Calculated Debye temperature, Poisson's ratio and density for crystals of space group R3 that contain oxygen

The following table holds calculated values of the Debye temperature, Poisson's ratio and density for 10 crystals of space group R3 that contain oxygen. The calculations were done with PBE in VASP 6.6.1. The mean atomic mass is not a result of the calculations but follows directly from the formula.

| crystal | elastic Debye temperature (K) | mean atomic mass (u) | Poisson's ratio | density (g/cm³) |
|---|---|---|---|---|
| LuAl2BiO6 | 497 | 53.39 | 0.2394 | 8.153 |
| Li2HfWO6 | 504 | 47.22 | 0.2193 | 7.186 |
| LuAl2GaO6 | 567 | 39.47 | 0.2924 | 6.421 |
| LaScAlBiO6 | 400 | 51.58 | 0.3169 | 6.397 |
| LiSn2SbO6 | 369 | 46.21 | 0.2969 | 5.915 |
| Ag6MoSiO8 | 183 | 56.20 | 0.3856 | 5.902 |
| CaCdSn2O6 | 404 | 48.59 | 0.3229 | 5.863 |
| MgGeSn2O6 | 413 | 43.03 | 0.3296 | 5.628 |
| Al3GaO6 | 844 | 24.67 | 0.2586 | 4.513 |
| CsKSnH6O6 | 197 | 26.18 | 0.3846 | 3.532 |

- The Poisson's ratio and the Debye temperature broadly run in opposite directions: the crystals with a higher Poisson's ratio mostly have a lower Debye temperature.
- This does not hold for MgGeSn2O6 and LiSn2SbO6. The Poisson's ratio of MgGeSn2O6 is higher (0.3296 against 0.2969), but its Debye temperature is higher, at 413 K against 369 K.
- For the 4 crystals that contain tin, the mean Poisson's ratio is 0.3335. For the remaining ones, it is 0.2854.